Crystals of space group Cc that contain phosphorus: mean nearest-neighbour distance, lattice parameter c and density

For 12 crystals of space group Cc that contain phosphorus, the mean nearest-neighbour distance, lattice parameter c and density listed here were obtained from calculations with GFN1-xTB, carried out in tblite.

```
crystal    mean nearest-neighbour distance (Å)   c (Å)  density (g/cm³)
Al3BP4                                    2.23  6.5086              2.4
Al2GaP3                                   2.40  6.8400              2.8
Al3AsP2                                   2.39  6.8040              2.8
In3AsP2                                   2.59  7.3503              4.9
In5AsP3N                                  2.45  7.0855              5.1
Al3As2P                                   2.38  6.8091              3.4
Al3GaP4                                   2.40  6.8307              2.6
Ga2InAsP2                                 2.44  7.0185              4.6
In4AsP3                                   2.59  8.1679              4.8
Al2AsP                                    2.38  6.8062              3.1
AlGaInP3                                  2.41  6.9867              3.7
Ga3As2P                                   2.46  7.0134              4.6
```

The highest density in the table belongs to In5AsP3N (5.1 g/cm³). The lowest is that of Al3BP4 (2.4 g/cm³). In general, a higher density is accompanied by a larger lattice parameter c, though the relation is not strict. An exception is found in In5AsP3N and In4AsP3. The density of In5AsP3N is higher (5.1 g/cm³ against 4.8 g/cm³), but its lattice parameter c, at 7.0855 Å, is smaller than that of In4AsP3, at 8.1679 Å. The 7 crystals that contain aluminium have a mean density of 3.0 g/cm³, while the remaining crystals have a mean of 4.8 g/cm³.